Ionisation energy and band gap for a set of films that contain chlorine

For 7 films that contain chlorine I computed ionisation energy and band gap at the RPBE level in VASP. The table gives the values. All structures used here had first been relaxed with PBE.

| crystal | crystal structure | film | ionisation energy (eV) | band gap (eV) |
|---|---|---|---|---|
| K3Ag2Cl5(110) | – | 11 Å, Ag at the surface | 6.91 | 2.43 |
| Tl2SnCl6(111) | Fm-3m | 17.8 Å | 7.27 | 2.67 |
| KClO4(001) | – | 7 Å, O at the surface | 7.35 | 5.48 |
| KSClO3(001) | – | 7 Å, S at the surface | 6.00 | 2.19 |
| AgCl(110) | rock salt | 11.9 Å | 5.62 | 1.22 |
| KCl(110) | – | 11 Å, K at the surface | 5.69 | 4.29 |
| KSeClO3(001) | – | 7 Å, Se at the surface | 5.65 | 1.13 |

Crystals with a larger band gap mostly have a higher ionisation energy as well. This does not hold for KCl(110) and K3Ag2Cl5(110). Although KCl(110) has the larger band gap (4.29 eV against 2.43 eV), its ionisation energy of 5.69 eV is lower than that of K3Ag2Cl5(110), 6.91 eV. I find the highest ionisation energy for KClO4(001) (7.35 eV) and the lowest for AgCl(110) (5.62 eV).